### Table of volume per atom and maximum atomic spin moment for crystals that contain sulfur

VASP 6.6.1 calculations at the rev-vdW-DF2 level gave the volume per atom and maximum atomic spin moment of the 18 crystals that contain sulfur listed here.

| crystal | structure | volume per atom (Å³) | max. spin moment of an atom (μB) |
|---|---|---|---|
| Ni2SbPS6 | P31m | 19.0 | 0.55 |
| TiMnS2Br2 | Pmm2 | 21.8 | 3.66 |
| Mn2P2Se3S3 | R3 | 21.4 | 4.14 |
| Mn2TlS2 | I4/mmm | 17.7 | 0.81 |
| MnS2 | Pnnm | 13.9 | 0.97 |
| VMo3S8 | P-6m2 | 17.7 | 0.66 |
| MnS2 | Pa-3 | 13.8 | 1.10 |
| Re2SeS3 | P3m1 | 18.0 | 0.19 |
| Mn2TeSeS2 | Pm | 19.9 | 2.69 |
| Re2S4Cl5 | P1 | 25.6 | 0.75 |
| Mn2P2Se3S3 | Cm | 21.6 | 4.14 |
| NbFeS4 | P-6m2 | 17.6 | 1.39 |
| TiMoTe2S2 | P-6m2 | 21.5 | 0.17 |
| CrS2 | Pa-3 | 15.3 | 2.34 |
| FeAuSO | R3m | 14.7 | 1.70 |
| TaVW2S8 | Imm2 | 18.1 | 0.73 |
| MnS | rock salt | 15.8 | 3.92 |
| CrBiS2Br2 | Pmm2 | 26.7 | 2.98 |

The volume per atom does not follow the maximum atomic spin moment in any clear way here. Averaged over the 8 crystals that contain manganese, the maximum atomic spin moment is 2.68 μB. The remaining crystals average 1.15 μB.